Computed maximum zone-centre phonon frequency without LO shift and elastic constant C11 of selected crystals of 5 elements

Using UPET 0.3.1 with PET-MAD-S 1.6, the maximum zone-centre phonon frequency without LO shift and elastic constant C11 of 14 crystals of 5 elements were calculated, and they are listed in the following table.

```
crystal               max. phonon at Γ, no LO shift (cm⁻¹)  C11 (GPa)
CsRbInAgI6 (F-43m)                                  130.28         45
Cs3RbLi2In2I12 (R3m)                                247.55         27
CsRbInCuCl6 (F-43m)                                 270.49         34
CsRbLiInCl6 (F-43m)                                 289.53         39
CsRbInAgCl6 (F-43m)                                 291.57         51
Zn2Cd2TeSe2S (P3m1)                                 305.84         77
BaSrCu2S2F2 (P4mm)                                  312.38        119
CuAgHgGeS4 (I-4)                                    346.55         81
Al4In4Sb3AsP4 (R3m)                                 414.41        104
CsRbInAgF6 (F-43m)                                  506.67         73
YInMoSiS8 (I-4m2)                                   537.88         65
Al2Ga3InP3N3 (P31m)                                 579.05        203
Y3ScGa4In4N12 (P3m1)                                631.97        287
Y3ScIn4B4N12 (P3m1)                                1056.63        205
```

Crystals with a higher maximum zone-centre phonon frequency without LO shift mostly have a higher elastic constant C11 as well. Compared with BaSrCu2S2F2, YInMoSiS8 has a higher maximum zone-centre phonon frequency without LO shift (537.88 cm⁻¹ against 312.38 cm⁻¹) but a lower elastic constant C11 (65 GPa against 119 GPa), which runs against the trend. Likewise, CsRbInCuCl6 has a higher maximum zone-centre phonon frequency without LO shift than CsRbInAgI6 (270.49 cm⁻¹ and 130.28 cm⁻¹), while its elastic constant C11 is lower, with 34 GPa compared with 45 GPa. On average, the elastic constant C11 is 232 GPa for the 3 crystals that contain nitrogen and 65 GPa for the rest.